For 10 crystals of 5 elements, the formation energy and mean nearest-neighbour distance were calculated with PBEsol using the unnamed code, and the results are collected in the following table. The mean atomic mass is not a result of the calculations. It follows directly from the chemical formula.

| crystal | mean atomic mass (u) | formation energy (eV/atom) | mean nearest-neighbour distance (Å) |
|---|---|---|---|
| Sr3ZrHfRuO9 (P3m1) | 52 | -2.8689 | 2.165 |
| Al5Ga2InAs2P6 (P1) | 45 | -0.4456 | 2.384 |
| Al3Ga2InAs2P4 (P1) | 51 | -0.4147 | 2.390 |
| Al3AgAsPTe2 (I2_12_12_1) | 69 | -0.3611 | 2.505 |
| Al2Ga2SbAs2P (Cm) | 62 | -0.2938 | 2.432 |
| Al4Ga2Sb3AsP2 (P1) | 62 | -0.2702 | 2.445 |
| AlGa2InAs3N (Cm) | 65 | -0.2522 | 2.211 |
| Al3Ga5InSb3As6 (P31m) | 76 | -0.2404 | 2.494 |
| MnCuAgSnSe4 (I-4) | 83 | -0.2396 | 2.443 |
| AlGa2Cd3Bi3Te3 (Cc) | 126 | -0.1405 | 2.724 |

- Of all the entries, Sr3ZrHfRuO9 shows the lowest formation energy and AlGa2Cd3Bi3Te3 the highest, with values of -2.8689 eV/atom and -0.1405 eV/atom respectively.
- The mean atomic mass and the formation energy tend to rise together: most crystals with a higher mean atomic mass also have a higher formation energy.
- A case that does not fit is that of Al3AgAsPTe2 and Al4Ga2Sb3AsP2. The mean atomic mass is 69 u for Al3AgAsPTe2 and 62 u for Al4Ga2Sb3AsP2, and the formation energy is -0.3611 eV/atom and -0.2702 eV/atom, so the crystal with the higher mean atomic mass here has the lower formation energy.
- Grouping the table shows a difference in formation energy: a mean of -0.2939 eV/atom for the 7 crystals that contain gallium, and -1.1565 eV/atom for the rest.

A calculation of this kind does not reveal whether a crystal can be made. Some of the crystals considered here exist only on paper.